# Table: density, mean nearest-neighbour distance and band gap for crystals of space group R-3c

For this entry we calculated the density, mean nearest-neighbour distance and band gap of 10 crystals of space group R-3c, using r2SCAN+rVV10 as implemented in VASP 6.6.1. Keep in mind that the mean atomic mass is fixed by the formula and is not an output of the calculations.

| crystal | density (g/cm³) | mean atomic mass (u) | mean nearest-neighbour distance (Å) | band gap (eV) |
|---|---|---|---|---|
| Cu5Mo | 9.36 | 68.9 | 2.55 | 0.000 |
| Y2O3 | 5.19 | 45.2 | 2.23 | 4.963 |
| B2O3 | 2.41 | 13.9 | 1.37 | 5.381 |
| LaAlO3 | 6.57 | 42.8 | 2.02 | 4.357 |
| B2Te3 | 4.91 | 80.9 | 2.17 | 0.538 |
| B2S3 | 2.20 | 23.6 | 1.82 | 1.527 |
| IrTe6I3 | 6.42 | 133.9 | 2.81 | 0.990 |
| In2O3 | 7.25 | 55.5 | 2.13 | 1.774 |
| CO2 | 1.86 | 14.7 | 1.17 | 7.203 |
| B2Se3 | 4.04 | 51.7 | 1.96 | 1.220 |

There is a rough trend in the table: a larger band gap mostly comes with a lower mean atomic mass. An exception to watch for is Y2O3. Its band gap of 4.963 eV is above the 1.527 eV of B2S3, and still its mean atomic mass (45.2 u) is higher than that of B2S3 (23.6 u). No crystal in the table has a band gap above that of CO2 (7.203 eV) or below that of Cu5Mo (0.000 eV). The 5 crystals that contain oxygen have a mean band gap of 4.736 eV. The others average 0.855 eV.